**Films with (110) faces: work function, surface energy and maximum atomic spin moment**

For 9 films with (110) faces we calculated the work function, surface energy and maximum atomic spin moment with PBE, using Quantum ESPRESSO, and collected the results in the table below.

```
crystal        crystal structure    film  work function (eV)  surface energy (J/m²)  max. spin moment of an atom (μB)
Fe2NiNO(110)                I4mm   7.9 Å               4.344                   0.84                              3.27
MnCoSb(110)         half-Heusler  10.3 Å               4.522                   1.38                              3.37
AlFe(110)              CsCl type  16.3 Å               4.558                   1.87                              2.05
MnAl2Cu(110)              P4/mmm   6.0 Å               4.586                   1.48                              3.07
MnAlCoCu(110)               P4mm   4.2 Å               4.588                   1.61                              3.36
VAlCoCu(110)                P4mm   5.9 Å               4.595                   1.81                              0.00
AlFe2Co3(110)             P4/mmm   8.1 Å               4.783                   2.19                              2.88
Cr3Se4(110)                 C2/m   3.5 Å               4.797                   0.40                              3.34
Ni3Pd2(110)               I4/mmm   3.8 Å               4.998                   1.81                              0.89
```

AlFe2Co3(110) has the highest surface energy in the table, at 2.19 J/m². The lowest surface energy belongs to Cr3Se4(110), at 0.40 J/m². The maximum atomic spin moment and the surface energy mostly move in opposite directions: a larger maximum atomic spin moment usually comes with a lower surface energy.

AlFe2Co3(110) and VAlCoCu(110) go against this tendency. AlFe2Co3(110) has the larger maximum atomic spin moment of the two (2.88 μB against 0.00 μB), yet its surface energy (2.19 J/m²) is higher than that of VAlCoCu(110) (1.81 J/m²). A nearly equal maximum atomic spin moment does not mean a similar surface energy. MnCoSb(110) has 3.37 μB and 1.38 J/m², Cr3Se4(110) has 3.34 μB and 0.40 J/m².